## Calculated volume per atom and density across crystals that contain boron

Using PET-MAD-S 1.6 in UPET, we calculated the volume per atom and density of 9 crystals that contain boron, and the results are listed below. Unlike the other columns, the mean atomic mass comes straight from the formula rather than from the calculations.

| crystal | volume per atom (Å³) | mean atomic mass (u) | density (g/cm³) |
|---|---|---|---|
| Ni4B3 (Pnma) | 8.2 | 38.2 | 7.74 |
| Al3BN4 (Pmm2) | 9.2 | 18.5 | 3.33 |
| BPO4 (P1) | 10.0 | 17.6 | 2.93 |
| ScBO3 (R-3c) | 10.0 | 20.8 | 3.44 |
| LuYB4C4 (P4/m) | 10.0 | 35.5 | 5.88 |
| Ru7B3 (P6_3mc) | 11.3 | 74.0 | 10.83 |
| Al2In3BN6 (P31m) | 12.0 | 41.1 | 5.70 |
| BSb (zinc blende) | 18.1 | 66.3 | 6.10 |
| Al2GaBAs4 (P3m1) | 20.6 | 54.3 | 4.38 |

On the whole, mean atomic mass and volume per atom go together here: where the mean atomic mass is higher, the volume per atom is usually larger too. Counterexample: Ni4B3, mean atomic mass 38.2 u, volume per atom 8.2 Å³, against BPO4, mean atomic mass 17.6 u, volume per atom 10.0 Å³. The mean atomic mass is higher for Ni4B3, the volume per atom smaller. The table spans volume per atom values from 8.2 Å³ for Ni4B3 up to 20.6 Å³ for Al2GaBAs4.